Computed substitution energy and change in volume per atom of zirconium-doped crystals that contain oxygen

Calculations with PET-OMat-S in UPET 0.3.1 were carried out for 13 zirconium-doped crystals that contain oxygen. The table lists the resulting substitution energy and change in volume per atom.

```
crystal,crystal structure,defect,substitution energy (eV),change in volume (%)
YClO,P4/nmm,"Zr-doped, cell of 24 atoms",2.21,-1.4
YAlO3,Imma,"Zr-doped, cell of 40 atoms",1.90,-0.5
Al2O3,R-3c,"Zr-doped, cell of 40 atoms",1.42,2.6
LaYO3,P3m1,"Zr-doped, cell of 30 atoms",1.39,-1.2
NaScO2,I4_1/amd,"Zr-doped, cell of 32 atoms",1.04,1.1
MgTa2O6,P4_2/mnm,"Zr-doped, cell of 36 atoms",0.62,1.3
SrHfO3,Pnma,"Zr-doped, cell of 40 atoms",0.45,0.3
ScBiO3,R3c,"Zr-doped, cell of 30 atoms",0.39,0.7
HfGeO4,I4_1/a,"Zr-doped, cell of 24 atoms",0.31,0.5
YNbO4,C2/c,"Zr-doped, cell of 24 atoms",0.16,0.7
TiNbO4,Pmma,"Zr-doped, cell of 24 atoms",-0.62,3.0
Sr2TiTaO6,I4/m,"Zr-doped, cell of 40 atoms",-1.64,0.7
Na3BiO4,P2/c,"Zr-doped, cell of 32 atoms",-5.96,-1.0
```

The data showed no consistent trend between the substitution energy and the change in volume per atom. Zr-doped TiNbO4 came out with the largest change in volume per atom, 3.0 %. At the other end, Zr-doped YClO gave -1.4 %.

The energies listed were for neutral defects, referenced to the pure elements as the source and sink of atoms.